### The formation energy and density of selected crystals that contain hafnium, as calculated

For 10 crystals that contain hafnium, we report the formation energy and density as obtained from calculations with SevenNet-l3i5, run in SevenNet 0.13.0. The mean atomic mass listed here follows from the formula and is therefore independent of the calculations.

| crystal | mean atomic mass (u) | formation energy (eV/atom) | density (g/cm³) |
|---|---|---|---|
| HfTiTaNbO8 (Cmm2) | 52 | -2.8823 | 7.2 |
| ZrHfTi2VN5 (Imm2) | 49 | -1.5728 | 7.7 |
| HfTa2C3 (C2/m) | 96 | -0.8013 | 13.7 |
| HfTi2N3 (P2/m) | 53 | -1.7566 | 8.4 |
| HfRu (CsCl type) | 140 | -0.8095 | 13.6 |
| HfTiCN (R3m) | 63 | -1.3865 | 9.5 |
| ZrHfO4 (P2_12_12_1) | 56 | -3.4414 | 7.7 |
| Ca2ZrHfO6 (P4/mmm) | 45 | -3.1548 | 5.2 |
| ZrHfTi2Si8 (Pm) | 49 | -0.5829 | 5.3 |
| HfTiPb2O6 (Amm2) | 74 | -2.4330 | 8.8 |

In general, the density follows the mean atomic mass: where the mean atomic mass is higher, the density is usually higher too. An example that runs the other way is HfTiTaNbO8, whose mean atomic mass of 52 u is higher than the 49 u of ZrHfTi2VN5, while its density, 7.2 g/cm³, is lower than the 7.7 g/cm³ found for ZrHfTi2VN5. Although the atoms of HfTiTaNbO8 are heavier on average than those of ZrHfTi2VN5, HfTiTaNbO8 has the lower density. Density is the mean atomic mass divided by the volume per atom, and the volume per atom of HfTiTaNbO8, 12.1 Å³, is larger than the 10.5 Å³ of ZrHfTi2VN5, which is enough to explain the result. The mean density is 6.5 g/cm³ among the 4 crystals that contain zirconium and 10.2 g/cm³ among the rest. Of all entries, HfTa2C3 has the highest density, at 13.7 g/cm³, while Ca2ZrHfO6 has the lowest density, at 5.2 g/cm³.